### Calculated substitution energy and maximum atomic spin moment for manganese-doped crystals

For 11 manganese-doped crystals I calculated the substitution energy and maximum atomic spin moment with PBEsol, using the unnamed code, and collected the results below.

```
crystal,crystal structure,defect,substitution energy (eV),max. spin moment of an atom (μB)
TiCo3,Cu3Au type,"Mn-doped, cell of 32 atoms",1.02,0.000
Ta2Nb2C3,R3m,"Mn-doped, cell of 28 atoms",1.25,2.068
GeO2,P3_121,"Mn-doped, cell of 27 atoms",1.40,2.293
TiAu2,I4/mmm,"Mn-doped, cell of 27 atoms",1.30,4.097
Ti8C5,R-3m,"Mn-doped, cell of 26 atoms",1.16,1.301
Cu2ZnSnS4,I-4,"Mn-doped, cell of 32 atoms",0.64,3.959
Fe2Co3Ni3,P-4m2,"Mn-doped, cell of 32 atoms",0.29,2.710
CdTe,wurtzite,"Mn-doped, cell of 36 atoms",0.93,4.271
FeCoNi,I4mm,"Mn-doped, cell of 27 atoms",0.21,2.808
MgSe,zinc blende,"Mn-doped, cell of 54 atoms",1.98,4.258
AlRu,CsCl type,"Mn-doped, cell of 32 atoms",1.11,2.466
```

I don't see any clear relation between substitution energy and maximum atomic spin moment in this table. The substitution energy runs from 0.21 eV for Mn-doped FeCoNi up to 1.98 eV for Mn-doped MgSe. All defects here are neutral. Their energies are for atoms exchanged with the pure elements.